### Calculated electron affinity and band gap of single layers that contain chlorine

For 13 single layers that contain chlorine, the electron affinity and band gap were calculated with PBEsol, using VASP, and are given below.

| crystal | electron affinity (eV) | band gap (eV) |
|---|---|---|
| ZrHfP2ICl | 4.52 | 1.1 |
| MgGeBr5Cl | 5.37 | 1.8 |
| CaGeBr5Cl | 5.37 | 1.8 |
| CdGeBr4Cl2 | 5.21 | 1.9 |
| CdGeCl6 | 4.95 | 2.7 |
| BiClO | 4.62 | 2.7 |
| BiSbCl6 | 4.32 | 2.8 |
| ZnSiCl6 | 3.63 | 3.9 |
| ScCl3 | 4.22 | 3.9 |
| YClO | 2.30 | 5.0 |
| Mg3Br4Cl2 | 2.40 | 5.1 |
| CaMg2Cl6 | 2.69 | 5.5 |
| CaMgCl4 | 2.66 | 5.5 |

Where the electron affinity was larger, the band gap was usually smaller. CdGeBr4Cl2 and ZrHfP2ICl went against this. With an electron affinity of 5.21 eV, CdGeBr4Cl2 exceeded ZrHfP2ICl, at 4.52 eV, yet the band gap of CdGeBr4Cl2 was 1.9 eV and thus larger than the 1.1 eV of ZrHfP2ICl. A mean band gap of 2.0 eV was found for the 4 crystals that contain germanium, compared with 3.9 eV for the remaining ones.